### Crystals of two elements and their computed Fermi velocity and density of states near the Fermi level

I calculated the Fermi velocity and density of states near the Fermi level of 13 crystals of two elements with PBEsol, using FLEUR, and put the results in the table below. For the structures I used r2SCAN relaxations done in advance, with a different method from the one used here. The average atomic mass is fixed by the formula, so it doesn't depend on the calculations.

| crystal | mean atomic mass (u) | mean Fermi velocity (×10⁵ m/s) | DOS within 0.2 eV of the Fermi level (states/eV per atom) |
|---|---|---|---|
| TiSi2 (I4/mmm) | 34.7 | 4.4 | 0.753 |
| PbSb (P6/mmm) | 164.5 | 12.7 | 0.585 |
| MoB2 (P6/mmm) | 39.2 | 6.4 | 0.495 |
| PdSi2 (fluorite) | 54.2 | 7.8 | 0.306 |
| CuO (zinc blende) | 39.8 | 2.8 | 1.158 |
| Ni3Sn (I4/mmm) | 73.7 | 3.9 | 0.646 |
| Si3C (P3m1) | 24.1 | 5.1 | 0.203 |
| TaMo (Cmmm) | 138.4 | 6.7 | 0.694 |
| Cr2In (I4/mmm) | 72.9 | 2.8 | 0.925 |
| PtSb (NiAs type) | 158.4 | 7.9 | 0.462 |
| PdPt (P4/mmm) | 150.8 | 3.3 | 1.914 |
| IrRu (R-3m) | 146.6 | 6.9 | 0.913 |
| LuH2 (fluorite) | 59.0 | 7.1 | 0.195 |

In general, the density of states near the Fermi level goes down as the Fermi velocity goes up. Where the Fermi velocity is higher, the density of states near the Fermi level tends to be lower. It doesn't hold for every pair. For PbSb I get a Fermi velocity of 12.7 ×10⁵ m/s and a density of states near the Fermi level of 0.585 states/eV per atom, for Si3C a Fermi velocity of 5.1 ×10⁵ m/s and a density of states near the Fermi level of 0.203 states/eV per atom, so PbSb has the higher Fermi velocity but its density of states near the Fermi level is higher.